# Table of densities of states near the Fermi level for crystals that contain nickel

The table below covers 8 crystals that contain nickel. Its columns give the densities of states near the Fermi level. None of these values was measured. They come from WC calculations in Quantum ESPRESSO. The geometry of each crystal was relaxed earlier, using PBEsol. The mean atomic mass is not a calculated result. It follows from the formula.

```
crystal,structure,mean atomic mass (u),DOS within 0.2 eV of the Fermi level (states/eV per atom)
Al2CoNi,Cmmm,43,0.63
CoNi2PdB4,Pm,41,0.52
Zn4Ni3Ag,Cmmm,68,0.38
NiSi,P2_13,43,0.33
CoNi3SiGe3,Pm,60,0.30
NiIr3Si4,Pm,93,0.25
Ni3Pd3Si2Ge,Pm,69,0.25
Ni3Pt3Si2Ge,Pm,99,0.24
```

In most cases a higher mean atomic mass goes with a lower density of states near the Fermi level. Al2CoNi and CoNi2PdB4 break the pattern. Al2CoNi has the higher mean atomic mass, at 43 u against 41 u. Its density of states near the Fermi level, 0.63 states/eV per atom, is higher than the 0.52 states/eV per atom of CoNi2PdB4. Al2CoNi has the highest density of states near the Fermi level in the table, at 0.63 states/eV per atom. Ni3Pt3Si2Ge has the lowest density of states near the Fermi level, at 0.24 states/eV per atom. Keep in mind that these calculations do not show whether every crystal here can be made. Some of them exist only on paper.